Calculated band gaps: crystals that contain gallium

Calculations with LDA in Quantum ESPRESSO 7.5 gave band gaps for 17 crystals that contain gallium. The table collects the results. The structures used here come from an earlier relaxation with PBE. The column of mean atomic mass needs no calculation. The formula fixes it.

| crystal | structure | band gap (eV) | mean atomic mass (u) |
|---|---|---|---|
| GaTe | NiAs type | 0.000 | 98.7 |
| LiGa2Ru | Heusler | 0.000 | 61.9 |
| GaMo4Se8 | F-43m | 0.000 | 83.5 |
| GaFe3 | Fm-3m | 0.000 | 59.3 |
| AlGa3AsN3 | P3m1 | 0.000 | 44.1 |
| AlGaBiN | Pmm2 | 0.000 | 79.9 |
| Ga2Pt | antifluorite | 0.000 | 111.5 |
| LiGaO2 | P3m1 | 0.671 | 27.2 |
| Y2GaInN4 | Cm | 0.800 | 52.3 |
| Na2GaCoO4 | P-3m1 | 0.936 | 29.8 |
| Nb3Ga3N8 | Pm | 1.524 | 42.9 |
| Ga2O3 | Ia-3 | 2.146 | 37.5 |
| Ga2O3 | R-3c | 2.298 | 37.5 |
| AlGa2InO6 | R3 | 2.344 | 37.7 |
| GaAl3N4 | Pm | 3.380 | 25.8 |
| GaBO3 | R-3c | 3.711 | 25.7 |
| GaPO4 | P3_121 | 4.265 | 27.4 |

Compare LiGaO2 and GaPO4. Their mean atomic mass is almost equal: 27.2 u and 27.4 u. Their band gap is not: 0.671 eV and 4.265 eV. A higher mean atomic mass mostly goes with a smaller band gap. This is a tendency, not a strict rule. The tendency fails for AlGa2InO6 and LiGaO2. The mean atomic mass is 37.7 u for AlGa2InO6 and 27.2 u for LiGaO2. The band gap is 2.344 eV for AlGa2InO6 and 0.671 eV for LiGaO2, so that of AlGa2InO6 is larger. Averaged over the 7 crystals that contain oxygen, the band gap is 2.339 eV. Averaged over the others, it is 0.570 eV.

The band gaps here come from LDA. Such values are usually smaller than measured ones.